**Crystals of space group P3_221: density and volume per atom**

We use the unnamed code with PBE to calculate the density and volume per atom of 14 crystals of space group P3_221. The table shows the results. The formula of each crystal fixes its mean atomic mass, so this column is not a result of the calculations.

```
crystal,density (g/cm³),mean atomic mass (u),volume per atom (Å³)
BaW,10.0,161,26.7
Sb,6.7,122,30.1
Ba2H,3.6,92,42.5
SrMo,5.9,92,25.6
RbBr,3.2,83,43.2
Ge,6.0,73,20.3
SnO2,4.5,50,18.3
ZnS,4.1,49,19.7
InC2,5.2,46,14.7
Si,3.0,28,15.5
SiC,3.2,20,10.4
SiO2,2.5,20,13.4
C,3.1,12,6.4
B,2.1,11,8.6
```

As a rule, the table shows a larger volume per atom for crystals whose mean atomic mass is higher. BaW does not follow this trend. Its mean atomic mass is higher than that of RbBr (161 u against 83 u), but its volume per atom is smaller (26.7 Å³ against 43.2 Å³). The 3 crystals that contain carbon have a mean volume per atom of 10.5 Å³, while the others average 24.0 Å³. At 43.2 Å³, the volume per atom of RbBr is the largest volume per atom in the table. The smallest volume per atom belongs to C, with 6.4 Å³.